Calculated volume per atom, Debye temperature and Young's modulus of crystals of two elements

Calculations with LDA in SIESTA gave the volume per atom, Debye temperature and Young's modulus of 9 crystals of two elements. The table shows the results.

| crystal | structure | volume per atom (Å³) | elastic Debye temperature (K) | Young's modulus (GPa) |
|---|---|---|---|---|
| InTe | I4/mcm | 29.8 | 172.01 | 44 |
| HgS | wurtzite | 24.2 | 169.76 | 48 |
| SiSn | P3m1 | 26.5 | 315.96 | 94 |
| BiO2 | C2/c | 14.0 | 328.12 | 141 |
| Al2Co | P4/mmm | 14.2 | 600.39 | 213 |
| ZrO2 | P2_1/c | 11.4 | 581.49 | 236 |
| ZnRh | CsCl type | 12.8 | 424.70 | 255 |
| NbP | I4_1md | 15.4 | 546.64 | 287 |
| Si3C5 | P-43m | 9.1 | 1301.29 | 526 |

Si3C5 has the highest Debye temperature in the table, 1301.29 K. HgS has the lowest, 169.76 K. In most cases, a higher Debye temperature comes with a higher Young's modulus. An exception is Al2Co. Its Debye temperature of 600.39 K is higher than the 424.70 K of ZnRh. Its Young's modulus of 213 GPa is lower than the 255 GPa of ZnRh.